Lattice parameter a and density of crystals of space group F-43m that contain oxygen

The table below gives the lattice parameter a and density of 12 crystals of space group F-43m that contain oxygen, calculated with PBE in VASP 6.6.1.

| crystal | a (Å) | density (g/cm³) |
|---|---|---|
| LiInIr4O8 | 8.905 | 9.58 |
| HfTiSnPbO6 | 8.087 | 8.14 |
| BaSrTaInO6 | 8.330 | 7.09 |
| ZnCdRh4O8 | 8.764 | 7.08 |
| SrLaAgTeO6 | 8.365 | 6.33 |
| CaZrNbPbO6 | 8.216 | 6.32 |
| BaNaNbBiO6 | 8.477 | 6.09 |
| SrCaHfAlO6 | 7.908 | 5.76 |
| Li5BiO | 7.928 | 3.46 |
| ZnSeO4 | 7.463 | 3.33 |
| Li5SbO | 7.801 | 2.41 |
| Li5AsO | 7.580 | 1.92 |

Of all entries, ZnSeO4 shows the smallest lattice parameter a, 7.463 Å, while LiInIr4O8 shows the largest, 8.905 Å. In most cases, a crystal whose lattice parameter a is larger also has a higher density.

One exception is BaNaNbBiO6. Its lattice parameter a of 8.477 Å is larger than the 8.087 Å of HfTiSnPbO6, but its density, 6.09 g/cm³, is lower than that of HfTiSnPbO6, 8.14 g/cm³. The lattice parameter a grows steadily as one element is replaced by the next heavier member of its group (Li5AsO 7.580 Å, Li5SbO 7.801 Å, Li5BiO 7.928 Å).